# Minimum direct gaps for crystals that contain selenium

The minimum direct gaps below were calculated for 6 crystals that contain selenium with LDA, using PySCF. Before these calculations, each structure was relaxed with PBE+D3(BJ). The mean atomic mass is not a calculated result. It follows from the formula.

```
crystal,structure,minimum direct gap (eV),mean atomic mass (u)
SnSeS,Cm,0.64,76.6
YGaSe3,P3m1,0.17,79.1
W2SeS3,P2/m,1.36,90.5
MoTeSe,Pmma,0.76,100.8
Hf2Se3S,P3m1,1.02,104.3
BiSb3Te2Se4,Pm,0.17,114.5
```

In this table, mean atomic mass and minimum direct gap show no clear relation. The 3 crystals that contain sulfur have a mean minimum direct gap of 1.01 eV. The others average 0.37 eV.